# Table of formation energy, density and volume per atom for crystals of space group R32

What follows are calculated formation energy, density and volume per atom for 10 crystals of space group R32. I did the calculations in Quantum ESPRESSO at the PBEsol level. The column with the mean atomic mass is taken from the formula, not from the calculations.

\begin{tabular}{lrrrr}
\hline
crystal & formation energy (eV/atom) & mean atomic mass (u) & density (g/cm³) & volume per atom (Å³) \\
\hline
Cd5Sn & 0.06 & 113.46 & 8.6 & 21.9 \\
SrTiGa2O6 & -2.28 & 37.09 & 5.7 & 10.9 \\
Ti3Al2Mo3 & -0.27 & 60.68 & 6.6 & 15.4 \\
SrZrFe2O6 & -2.20 & 38.65 & 6.0 & 10.6 \\
Hg2GePbO6 & -0.85 & 77.70 & 10.4 & 12.4 \\
Al2W3Mo3 & -0.16 & 111.67 & 12.4 & 15.0 \\
Mg5Ag & -0.06 & 38.23 & 3.1 & 20.4 \\
RbLiNb2S6 & -0.94 & 47.06 & 3.8 & 20.8 \\
BaHfAl2O6 & -2.98 & 46.58 & 7.2 & 10.8 \\
KLiBi2O6 & -1.09 & 56.00 & 6.8 & 13.6 \\
\hline
\end{tabular}

There is a loose tendency for crystals with a larger volume per atom to have a higher formation energy too. One case that goes against this is RbLiNb2S6 and Al2W3Mo3: RbLiNb2S6 has the larger volume per atom of the two (20.8 Å³ against 15.0 Å³), yet its formation energy of -0.94 eV/atom is lower than the -0.16 eV/atom of Al2W3Mo3. Of all the crystals here, Cd5Sn has the largest volume per atom, 21.9 Å³, and SrZrFe2O6 the smallest volume per atom, 10.6 Å³.